### Maximum shift of a host atom and outward shift of the neighbours across point defects in crystals that contain iron

Here we report the maximum shift of a host atom and outward shift of the neighbours for 10 point defects in crystals that contain iron, all calculated with MEAM using LAMMPS.

| crystal | crystal structure | defect | max. shift of a host atom (Å) | mean outward shift of neighbours (Å) |
|---|---|---|---|---|
| AlFe3 | Cu3Au type | Fe-on-Al antisite, cell of 32 atoms | 0.001 | 0.000 |
| FeCo | R-3m | Fe-on-Co antisite, cell of 32 atoms | 0.013 | 0.012 |
| MnFeNi6 | Fm-3m | Ni-on-Fe antisite, cell of 32 atoms | 0.015 | -0.015 |
| FePt | P4/mmm | Fe-on-Pt antisite, cell of 32 atoms | 0.018 | -0.015 |
| FePd | R-3m | Pd vacancy, cell of 31 atoms | 0.026 | -0.025 |
| FeCo4 | I4/mmm | Co vacancy (next to 8 Co and 4 Fe), cell of 24 atoms | 0.027 | -0.018 |
| MnFeNi | I4mm | Ni-on-Mn antisite, cell of 54 atoms | 0.040 | -0.016 |
| Fe3Co2 | I4/mmm | Co-on-Fe antisite (next to 8 Co), cell of 25 atoms | 0.041 | -0.040 |
| Fe3Co2Ni | P4/mmm | Ni vacancy, cell of 23 atoms | 0.092 | -0.041 |
| MnFe2Ni5 | C222 | Ni vacancy (site 1 of 4), cell of 31 atoms | 0.123 | -0.016 |

The table's largest maximum shift of a host atom belongs to the Ni vacancy in MnFe2Ni5 (0.123 Å), its smallest to the Fe-on-Al antisite in AlFe3 (0.001 Å). A larger outward shift of the neighbours generally goes with a smaller maximum shift of a host atom in this table. Compare the Ni vacancy in MnFe2Ni5 with the Pd vacancy in FePd: the Ni vacancy in MnFe2Ni5 has a larger outward shift of the neighbours (-0.016 Å against -0.025 Å), and still its maximum shift of a host atom is larger (0.123 Å against 0.026 Å).